Table of lattice parameters a for crystals of the ReO3 type that contain hydrogen

The table lists the lattice parameters a of 6 crystals of the ReO3 type that contain hydrogen, calculated with PBE in VASP. The mean atomic mass is taken from the formula, not from any calculation.

```
crystal  a (Å)  mean atomic mass (u)
Mo3H     3.894                    72
AsH3     3.625                    19
Ti3H     3.971                    36
MoH3     3.529                    25
Er3H     4.944                   126
RhH3     3.331                    26
```

Er3H has the largest lattice parameter a in the table (4.944 Å), RhH3 the smallest lattice parameter a (3.331 Å). As a rule, the mean atomic mass is higher where the lattice parameter a is larger. AsH3 and RhH3 run against the tendency. AsH3 has the larger lattice parameter a, 3.625 Å against 3.331 Å, yet the lower mean atomic mass, 19 u against 26 u.